# Calculated minimum direct gap, ionisation energy and electron affinity of films that contain silicon

All of the numbers in the following table come from calculations with PBE, run in Quantum ESPRESSO. They give the minimum direct gap, ionisation energy and electron affinity of 8 films that contain silicon.

| crystal | crystal structure | film | minimum direct gap (eV) | ionisation energy (eV) | electron affinity (eV) |
|---|---|---|---|---|---|
| SiC(10-10) | wurtzite | 10.7 Å, H-capped | 3.0 | 4.95 | 2.176 |
| Si5Ge(100) | Imm2 | 3.9 Å, H-capped | 2.1 | 5.10 | 3.010 |
| SiGe2Sn(11-20) | P3m1 | 6.2 Å, H-capped | 2.1 | 5.03 | 3.301 |
| SiGe(11-20) | R-3m | 5.9 Å, H-capped | 1.4 | 4.77 | 3.333 |
| Si3Ge(010) | Imm2 | 6.4 Å, H-capped | 1.1 | 4.69 | 3.787 |
| Si4GeC(010) | Cm | 3.6 Å | 1.2 | 5.10 | 4.240 |
| ZnSiAsP(11-20) | – | 8 Å, As at the surface | 0.3 | 4.95 | 4.804 |
| HfSiO4(010) | Cmmm | 9.8 Å | 1.2 | 6.76 | 5.558 |

If we sort the table by minimum direct gap, SiC(10-10) comes out on top with 3.0 eV, and ZnSiAsP(11-20) sits at the bottom with 0.3 eV. The electron affinity and the minimum direct gap generally move in opposite directions here: where the electron affinity is larger, the minimum direct gap is usually smaller. An exception can be found in HfSiO4(010) and Si3Ge(010). With 5.558 eV, HfSiO4(010) has a larger electron affinity than Si3Ge(010) with 3.787 eV, yet its minimum direct gap (1.2 eV) is larger than the minimum direct gap of Si3Ge(010) (1.1 eV).